Table of net spin moment per atom, surface energy and density of states near the Fermi level for films with (001) faces

Below are the net spin moment per atom, surface energy and density of states near the Fermi level of 12 films with (001) faces. All values were calculated with PBEsol using VASP 6.6.1.

```
crystal,crystal structure,film,net moment per atom (μB),surface energy (J/m²),DOS within 0.2 eV of the Fermi level (states/eV per atom)
Co4Ni(001),C2/m,10.5 Å,1.5,3.10,1.29
Co(001),fcc,6.9 Å,1.7,2.94,1.23
MnCoSi(001),Pnma,10.2 Å,1.2,2.68,0.84
Co5Ni(001),P2/m,6.0 Å,1.5,2.61,1.42
CoRh(001),C2/m,3.9 Å,1.3,2.59,1.47
FeCo3(001),C2/c,4.0 Å,1.9,2.51,1.31
NiCu(001),C2/m,8.5 Å,0.1,2.16,1.24
CoCu2(001),I4/mmm,16.5 Å,0.5,1.84,0.88
MnGaFeAs(001),P2_1,4.7 Å,1.2,1.20,0.57
GdN(001),rock salt,9.8 Å,3.5,0.99,0.02
Mn2ZnS3(001),Immm,21.4 Å,1.4,0.75,0.48
V4GaS8(001),F-43m,9.6 Å,0.2,0.39,0.54
```

Of all entries, CoRh(001) has the highest density of states near the Fermi level, at 1.47 states/eV per atom, and GdN(001) the lowest, at 0.02 states/eV per atom. In most cases, the crystals whose surface energy is higher also have a higher density of states near the Fermi level.

Compared with CoRh(001), Co4Ni(001) has the higher surface energy (3.10 J/m² against 2.59 J/m²), yet its density of states near the Fermi level, at 1.29 states/eV per atom against 1.47 states/eV per atom, is lower. Density of states near the Fermi level averages 1.21 states/eV per atom among the 7 crystals that contain cobalt and 0.57 states/eV per atom among the others.